The table below lists the work function and density of states near the Fermi level of 8 films with (001) faces, all calculated with PBE in VASP. Structures: relaxed earlier with PBEsol, then used as they were.

| crystal | crystal structure | film | work function (eV) | DOS within 0.2 eV of the Fermi level (states/eV per atom) |
|---|---|---|---|---|
| Hf3C2N(001) | I4/mmm | 20.6 Å | 3.288 | 0.2 |
| Ge3Sn4(001) | C2/m | 12.3 Å | 4.162 | 0.4 |
| NiSbSe(001) | P2_13 | 12.1 Å | 4.569 | 0.5 |
| MoSi2(001) | I4/mmm | 7.8 Å | 4.439 | 0.5 |
| MnAu2(001) | I4/mmm | 12.9 Å | 4.786 | 0.5 |
| TiGe2(001) | – | 11 Å, Ti at the surface | 4.027 | 0.7 |
| CoPdSiGe(001) | P2_1 | 4.7 Å | 4.621 | 0.8 |
| Fe(001) | – | 13 Å, Fe at the surface | 3.914 | 1.2 |

Fe(001) has the highest density of states near the Fermi level in the table at 1.2 states/eV per atom, and Hf3C2N(001) the lowest at 0.2 states/eV per atom. Density of states near the Fermi level and work function show no clear connection in this set of crystals.